### Volume per atom and minimum direct gap: calculated values for crystals that contain hydrogen

The 16 crystals that contain hydrogen in this table are compared by volume per atom and minimum direct gap. The calculations used r2SCAN and were run in VASP.

| crystal | volume per atom (Å³) | minimum direct gap (eV) |
|---|---|---|
| NaBH4 (Cmcm) | 9.576 | 7.238 |
| RbZn2BH2O3 (R32) | 14.076 | 4.809 |
| Na2PtH6 (Fm-3m) | 10.578 | 4.717 |
| ZrTeH2O6 (R-3) | 9.162 | 3.894 |
| LiHSe (Pmc2_1) | 18.343 | 3.186 |
| AlH3 (R-3c) | 8.303 | 3.160 |
| Na2PtH4 (I4/mmm) | 12.746 | 2.577 |
| RbLiH2 (P4/mmm) | 19.736 | 2.450 |
| ZnH2 (rutile) | 8.474 | 2.397 |
| Li4PH (I4_1/a) | 14.227 | 2.023 |
| Sc3GaH12 (R-3m) | 16.074 | 1.811 |
| NaCuTe2H2 (Pccm) | 24.551 | 1.534 |
| CaAlSiH (P3m1) | 17.453 | 1.534 |
| In2H2C (I-4m2) | 18.377 | 1.324 |
| BaSbH (R3m) | 30.802 | 1.321 |
| BaGaGeH (P3m1) | 21.269 | 0.552 |

No crystal in the table exceeds the volume per atom of BaSbH, which is 30.802 Å³, and none falls below that of AlH3, which is 8.303 Å³. There is a general tendency for the minimum direct gap to be smaller where the volume per atom is larger. The tendency does not hold for RbZn2BH2O3 and ZnH2. The volume per atom of RbZn2BH2O3, 14.076 Å³, is larger than that of ZnH2, 8.474 Å³, but its minimum direct gap, 4.809 eV, is larger than the 2.397 eV of ZnH2. In the same way, the minimum direct gap of NaBH4 (7.238 eV) is larger than that of AlH3 (3.160 eV), even though NaBH4 has the larger volume per atom of the two (9.576 Å³ and 8.303 Å³ respectively). Similar volumes per atom do not imply similar minimum direct gaps. RbZn2BH2O3 has a volume per atom of 14.076 Å³ and Li4PH one of 14.227 Å³, yet their minimum direct gaps are 4.809 eV and 2.023 eV.